## Calculated elastic constant C13 and formation energy of crystals of three elements

We ran PBE+D3(BJ) calculations in VASP for 16 crystals of three elements. The table shows the resulting elastic constant C13 and formation energy.

```
crystal          C13 (GPa)  formation energy (eV/atom)
NaInBr4 (P3m1)        22.4                      -1.001
MoAsF (R3m)           21.2                      -0.817
ScSbSe3 (R3m)         20.1                      -0.973
Ge2Se3S (P3m1)        17.6                      -0.187
ZrPtS4 (P3m1)         16.5                      -1.043
WMoSe4 (P-6m2)        13.4                      -0.616
Zn2IN (P3m1)          13.3                      -0.041
Zn2BrN (P3m1)         13.2                      -0.220
GaInS2 (P3m1)         12.1                      -0.622
Cd2PI (R3m)           11.3                      -0.268
Cd2BrCl3 (P3m1)       10.8                      -1.152
Zn2PI (R3m)            9.7                      -0.347
ZrWS4 (P-6m2)          9.1                      -1.119
HfTaSe4 (P-6m2)        8.7                      -0.960
B4PN3 (P-6m2)         -3.2                      -0.261
Be3CS (P3m1)         -12.4                      -0.123
```

In elastic constant C13, Be3CS sits at the bottom with -12.4 GPa. NaInBr4 sits at the top with 22.4 GPa. We see no clear link between the elastic constant C13 and the formation energy here. WMoSe4 and Zn2IN have nearly the same elastic constant C13 (13.4 GPa and 13.3 GPa). Their formation energy differs clearly: -0.616 eV/atom against -0.041 eV/atom.